Crystals with the zinc-blende structure compared by band gap and volume per atom

The table lists band gap and volume per atom for 8 crystals with the zinc-blende structure, calculated at the revTPSS level with VASP.

\begin{tabular}{lrr}
\hline
crystal & band gap (eV) & volume per atom (Å³) \\
\hline
HgTe & 0.000 & 35.618 \\
TiGe & 0.152 & 24.248 \\
SnC & 0.542 & 16.223 \\
CuBr & 0.559 & 22.784 \\
CdTe & 0.893 & 35.203 \\
BAs & 1.078 & 13.700 \\
AlP & 1.586 & 20.586 \\
BeS & 3.177 & 14.485 \\
\hline
\end{tabular}

Volume per atom and band gap tend to move in opposite directions across the table. An exception is CdTe: its volume per atom is larger than that of SnC (35.203 Å³ against 16.223 Å³), yet its band gap is larger (0.893 eV against 0.542 eV).